The table lists the calculated distance to the site's neighbours and change in volume per atom of 8 point defects in crystals that contain ruthenium, obtained at the HISS level with the unnamed code.

| crystal | crystal structure | defect | mean distance to neighbours (Å) | change in volume (%) |
|---|---|---|---|---|
| NbAlRu2 | Heusler | Fe-doped, cell of 32 atoms | 2.62 | -0.628 |
| RuO2 | Pa-3 | 12.5% Bi | 2.17 | 6.218 |
| AlRu | CsCl type | 12.5% Gd | 2.84 | 7.753 |
| Al2Ru | Fddd | Ga-doped, cell of 48 atoms | 2.63 | 0.028 |
| Ba2LaRuO6 | P-1 | F-doped, cell of 40 atoms | 2.13 | 0.589 |
| NbRu3 | Cu3Au type | Ta-doped, cell of 32 atoms | 2.71 | 0.048 |
| Sr2RuO4 | I4/mmm | 12.5% Cl | 2.32 | 11.647 |
| TiRu | CsCl type | Co-doped, cell of 32 atoms | 2.63 | -0.609 |

In this table, the distance to the site's neighbours and the change in volume per atom showed no clear relation to each other.